The outward shift of the neighbours, density of states near the Fermi level and maximum shift of a host atom of silicon vacancies in crystals that contain carbon

Below you will find 6 silicon vacancies in crystals that contain carbon, each with its outward shift of the neighbours, density of states near the Fermi level and maximum shift of a host atom. These numbers were calculated, not measured: the method is PBEsol, and the program is the unnamed code.

```
crystal    crystal structure                                      defect  mean outward shift of neighbours (Å)  DOS within 0.4 eV of the Fermi level (states/eV per atom)  max. shift of a host atom (Å)
Nb2Si3C5                Imm2  Si vacancy (site 2 of 2), cell of 29 atoms                                  0.30                                                      0.304                            0.3
Si3C                    Imm2  Si vacancy (site 2 of 3), cell of 39 atoms                                  0.23                                                      0.121                            0.4
Nb2WSi3C6               P3m1  Si vacancy (site 1 of 3), cell of 47 atoms                                  0.23                                                      0.314                            0.3
Si6GeC5                   Cm  Si vacancy (site 4 of 6), cell of 35 atoms                                  0.21                                                      0.183                            1.2
TaSi3C4                   Cm  Si vacancy (site 1 of 3), cell of 23 atoms                                  0.16                                                      0.306                            0.2
Si7C                    C2/m  Si vacancy (site 5 of 7), cell of 31 atoms                                 -0.53                                                      0.168                            2.1
```

The maximum shift of a host atom and the density of states near the Fermi level tend to move in opposite directions: where the maximum shift of a host atom is larger, the density of states near the Fermi level is mostly lower. The Si vacancy in Nb2WSi3C6 and the Si vacancy in TaSi3C4 go against this. With 0.3 Å, the Si vacancy in Nb2WSi3C6 has the larger maximum shift of a host atom (for the Si vacancy in TaSi3C4 it is 0.2 Å), but the density of states near the Fermi level of the Si vacancy in Nb2WSi3C6, 0.314 states/eV per atom, is higher than that of the Si vacancy in TaSi3C4, 0.306 states/eV per atom. Of all the crystals in the table, the Si vacancy in Nb2WSi3C6 has the highest density of states near the Fermi level, 0.314 states/eV per atom, and the Si vacancy in Si3C has the lowest, 0.121 states/eV per atom.